### Table of interlayer binding energy and layer spacing for sheets that contain tellurium

Using VASP with rev-vdW-DF2, interlayer binding energy and layer spacing were calculated for 10 sheets that contain tellurium. The table gives the results.

```
crystal                               form  binding energy of the two layers (J/m²)  layer spacing (Å)
GeBi2Te3Se         turned 180°, Te over Bi                                   0.3337              14.04
CoTe2              turned 180°, Te over Co                                   0.6045               5.81
WTeS                    parallel, S over W                                   0.3862               6.59
GeSb2Te3S             parallel, Te over Te                                   0.2019              14.52
Cr2TeSe2           turned 180°, Te over Cr                                   0.3515               9.32
Ti2PTe2             turned 180°, Te over P                                   0.3907               9.62
PbSb2Te4     parallel, Te over a deeper Te                                   0.3528              13.97
Sc2GeTe2Se2           parallel, Se over Te                                   0.1929              14.58
WTeSe              turned 180°, Te over Se                                   0.2389               7.44
GeBi2Te4           turned 180°, Te over Te                                   0.1795              15.25
```

The interlayer binding energy mostly runs against the layer spacing here, with some exceptions. PbSb2Te4 and WTeSe go against this: PbSb2Te4 has the larger layer spacing (13.97 Å against 7.44 Å), yet its interlayer binding energy is higher, 0.3528 J/m² against 0.2389 J/m².

The 4 crystals that contain germanium have a mean layer spacing of 14.60 Å. The others average 8.79 Å. The layer spacing ranges from 5.81 Å for CoTe2 to 15.25 Å for GeBi2Te4.